Calculated gap between filled and empty levels and maximum atomic spin moment for point defects in crystals that contain chromium

For 12 point defects in crystals that contain chromium, the gap between filled and empty levels and maximum atomic spin moment were computed at the PBE level with CP2K 2026.2. The values are given in the table. The calculations were carried out on structures relaxed with PBEsol.

| crystal | crystal structure | defect | gap between filled and empty levels (eV) | max. spin moment of an atom (μB) |
|---|---|---|---|---|
| NaCrO2 | C2/m | O interstitial, cell of 33 atoms | 1.862 | 2.929 |
| ZnCr2O4 | spinel | O vacancy, cell of 27 atoms | 1.219 | 3.125 |
| Cr3AlCl4O4 | – | O vacancy (next to 4 Cr), sheet, cell of 23 atoms | 0.742 | 3.104 |
| Na3Cr3GeO8 | P2/m | H interstitial, cell of 31 atoms | 0.637 | 3.611 |
| CrGeTe3 | – | Al-doped, sheet, cell of 30 atoms | 0.540 | 3.537 |
| CrF2 | P2_1/c | 4.17% O, −1.2% biaxial strain in the (100) plane | 0.304 | 4.053 |
| Cr2S3 | R-3 | B interstitial, cell of 31 atoms | 0.028 | 2.939 |
| CrCuS2 | R3m | Ni-doped, cell of 28 atoms | 0.000 | 3.180 |
| LiCrPBr | P3m1 | Se-doped, cell of 36 atoms | 0.000 | 3.390 |
| KCrAs2S7 | C2 | Br-doped, cell of 33 atoms | 0.000 | 2.985 |
| NaLiCrO4 | Cmcm | Ta-doped, cell of 28 atoms | 0.000 | 0.288 |
| CrBO3 | R-3c | 16.7% Cl | 0.000 | 3.584 |

No clear relation between the gap between filled and empty levels and the maximum atomic spin moment was found in this table. Grouping the crystals showed a mean gap between filled and empty levels of 0.743 eV for the 6 that contain oxygen, against 0.145 eV for all others.